This exercise uses calculated data for 9 lead-doped crystals that contain bismuth. The table gives distance to the site's neighbours and change in volume per atom, obtained with LDA in CP2K.

| crystal | crystal structure | defect | mean distance to neighbours (Å) | change in volume (%) |
|---|---|---|---|---|
| Ga2InBi2Sb | P3m1 | Pb-doped, cell of 24 atoms | 2.93 | 2.81 |
| InBi | zinc blende | Pb-doped, cell of 32 atoms | 2.96 | 0.97 |
| Ge2BiSbTe5 | Cm | Pb-doped, cell of 36 atoms | 3.12 | 0.07 |
| NaBi2 | cubic Laves | Pb-doped, cell of 24 atoms | 3.22 | 0.00 |
| SnBiSbTe4 | R3m | Pb-doped, cell of 28 atoms | 3.15 | -0.81 |
| Bi3Te2S | P-3m1 | Pb-doped, cell of 36 atoms | 3.14 | -0.09 |
| AlGaBiAs | R3m | Pb-doped, cell of 28 atoms | 2.82 | 2.38 |
| Al3BiSbAs | P3m1 | Pb-doped, cell of 24 atoms | 2.81 | 2.63 |
| Ge2BiSb3Te8 | P1 | Pb-doped, cell of 28 atoms | 3.14 | 0.91 |

The distance to the site's neighbours ranges from 2.81 Å for Pb-doped Al3BiSbAs to 3.22 Å for Pb-doped NaBi2. So Pb-doped NaBi2 has the largest value, and Pb-doped Al3BiSbAs has the smallest. Compare any two crystals in the table. In most cases, the one with the larger distance to the site's neighbours has the smaller change in volume per atom.

An exception to the trend: Pb-doped Ga2InBi2Sb has a larger distance to the site's neighbours than Pb-doped AlGaBiAs (2.93 Å against 2.82 Å), but a larger change in volume per atom (2.81 % against 2.38 %). The distance to the site's neighbours hardly separates Pb-doped SnBiSbTe4 from Pb-doped Ge2BiSb3Te8: 3.15 Å against 3.14 Å. The change in volume per atom separates them clearly: -0.81 % against 0.91 %.